**Computed change in volume per atom and distance to the site's neighbours in point defects in crystals that contain gallium**

This table summarizes calculated values of change in volume per atom and distance to the site's neighbours for 14 point defects in crystals that contain gallium. Each value comes from PBE, as implemented in CP2K 2026.2.

| crystal | crystal structure | defect | change in volume (%) | mean distance to neighbours (Å) |
|---|---|---|---|---|
| GaIn4As5 | Imm2 | 10% Sn | 2.375 | 2.825 |
| GaInAsP | Cm | 25% Te | 5.601 | 2.798 |
| LiGaS2 | P-3m1 | Br-doped, cell of 36 atoms | 2.081 | 2.782 |
| AlGa3As2P2 | Pmm2 | 16.7% Cd | 2.550 | 2.599 |
| Al2GaP3 | Cm | Sn-doped, cell of 24 atoms | 2.523 | 2.582 |
| AlGaPN | P3m1 | 11.1% Pb | 3.113 | 2.565 |
| AlGa4P5 | I-4m2 | 20% Ge | 3.365 | 2.546 |
| Ga3AsP2 | P3m1 | S-doped, cell of 24 atoms | 1.638 | 2.515 |
| Al2GaInP4 | Pm | 12.5% Ge | 1.862 | 2.496 |
| AlGa4As2P3 | Imm2 | 12.5% Ge | 1.483 | 2.478 |
| Al2Ga2InAs5 | R3m | Si-doped, cell of 30 atoms | 0.266 | 2.474 |
| La2AlGaO6 | R-3 | Ca-doped, cell of 30 atoms | -0.738 | 2.405 |
| Ti6AlGaC2 | P4/mmm | 16.7% Mg | 1.684 | 2.124 |
| Ga2InN3 | Cmc2_1 | 25% Si | -1.540 | 1.840 |

Of all entries, GaInAsP with 25% Te shows the largest change in volume per atom and Ga2InN3 with 25% Si the smallest. A larger distance to the site's neighbours generally goes along with a larger change in volume per atom in this set. Among the departures from this tendency is GaIn4As5 with 10% Sn. Its distance to the site's neighbours of 2.825 Å exceeds the 2.546 Å of AlGa4P5 with 20% Ge, whereas its change in volume per atom (2.375 %) is smaller than the 3.365 % found for AlGa4P5 with 20% Ge. For the 8 entries that contain phosphorus, the mean change in volume per atom comes to 2.767 %. The other entries average 0.688 %.